## Table of Young's modulus, Debye temperature and product of resistivity and mean free path for crystals that contain niobium

The unnamed code was used with r2SCAN to calculate the Young's modulus, Debye temperature and product of resistivity and mean free path of the 16 crystals that contain niobium tabulated below.

\begin{tabular}{lrrr}
\hline
crystal & Young's modulus (GPa) & elastic Debye temperature (K) & resistivity × mean free path (×10⁻¹⁶ Ω m²) \\
\hline
Ta2NbC3 (I4/mmm) & 574.2 & 650 & 8.851 \\
NbIr3 (Cu3Au type) & 541.4 & 459 & 12.787 \\
TaNb2CN2 (P-6m2) & 499.7 & 659 & 14.415 \\
HfNb2CN2 (P-3m1) & 419.3 & 606 & 8.180 \\
NbIrRu2 (P4/mmm) & 407.9 & 461 & 5.704 \\
TiNb2CN2 (P-6m2) & 403.8 & 713 & 9.384 \\
NbW4 (R-3m) & 352.6 & 372 & 9.583 \\
TaNbRuW (F-43m) & 309.5 & 379 & 20.889 \\
NbMo3 (P2/m) & 280.1 & 435 & 7.978 \\
Nb2W3 (I4/mmm) & 273.8 & 347 & 8.653 \\
TaNbMo2 (Heusler) & 213.4 & 342 & 6.778 \\
NbMo (Cmme) & 205.2 & 373 & 7.048 \\
TaNbMo2 (P2/m) & 203.9 & 334 & 7.031 \\
NbMo (P2\_1/m) & 196.9 & 365 & 6.946 \\
TaNb2 (I4/mmm) & 119.8 & 251 & 4.648 \\
TaNb (P4/mmm) & 109.9 & 227 & 4.741 \\
\hline
\end{tabular}

Across the set, product of resistivity and mean free path ranges from 4.648 ×10⁻¹⁶ Ω m² for TaNb2 to 20.889 ×10⁻¹⁶ Ω m² for TaNbRuW. In most cases, the entries with a higher Young's modulus are also those with a larger product of resistivity and mean free path.

One counter-example is Ta2NbC3, whose Young's modulus of 574.2 GPa is higher than the 309.5 GPa of TaNbRuW. Even so, its product of resistivity and mean free path is smaller, at 8.851 ×10⁻¹⁶ Ω m² compared with 20.889 ×10⁻¹⁶ Ω m². Averaged over the 3 entries that contain tungsten, the product of resistivity and mean free path is 13.042 ×10⁻¹⁶ Ω m², compared with 8.038 ×10⁻¹⁶ Ω m² for the rest.